## Table of effective electron mass and band gap, crystals of four elements

Calculation setup: WC, code SIESTA 5.4.2. The table gives effective electron mass and band gap for 8 crystals of four elements. The input structures are r2SCAN-relaxed.

```
crystal             electron mass (mₑ)  band gap (eV)
Y2AlIn3N6 (Cm)                     0.1          0.468
CuAg5As2S8 (C2)                    0.1          0.369
Cs2RbBiH6 (Fm-3m)                  0.3          1.861
ZrHfSn2O8 (P422)                   0.4          2.890
ScGe3H3S6 (R3m)                    0.7          1.137
Ba3Ta2ZnO9 (P-3m1)                 0.8          3.348
ScGe3H3O6 (R3m)                    0.9          1.870
LaNbGe2O8 (I-4m2)                  2.4          2.492
```

Sorting by effective electron mass roughly sorts by band gap as well, with a larger effective electron mass usually meaning a larger band gap. ScGe3H3O6 goes against this: its effective electron mass is larger than that of ZrHfSn2O8 (0.9 mₑ against 0.4 mₑ), yet its band gap is smaller (1.870 eV against 2.890 eV). The 3 crystals that contain germanium have a mean effective electron mass of 1.3 mₑ, the rest a mean of 0.3 mₑ.